Calculated band gaps of crystals that contain gallium

The table lists the band gaps of 9 crystals that contain gallium, calculated with PBE+D3(BJ) in VASP. The mean atomic mass is not a calculated result. It follows from the chemical formula.

```
crystal             band gap (eV)  mean atomic mass (u)
GaS (P6_3/mmc)               1.56                  50.9
Ga4SeS3 (Pmn2_1)             1.44                  56.8
Ga8Se5S3 (Pm)                1.12                  65.6
Ga4Se3S (Pmn2_1)             1.03                  68.5
GaSe (P6_3/mmc)              0.82                  74.3
Ga3Se (P4mm)                 0.00                  72.0
Ga3Se (Cu3Au type)           0.00                  72.0
GaSb3 (Fm-3m)                0.00                 108.8
Ga3Sb (I4/mmm)               0.00                  82.7
```

Sorting by band gap shows a tendency: a larger band gap is usually paired with a lower mean atomic mass. The tendency does not hold for GaSe and Ga3Se (P4mm). Although GaSe has the larger band gap, 0.82 eV against 0.00 eV, its mean atomic mass of 74.3 u is higher than the 72.0 u of Ga3Se (P4mm). Mean band gap: 1.29 eV for the 4 crystals that contain sulfur, 0.16 eV for the rest. Band gaps calculated with PBE+D3(BJ) are usually smaller than measured ones.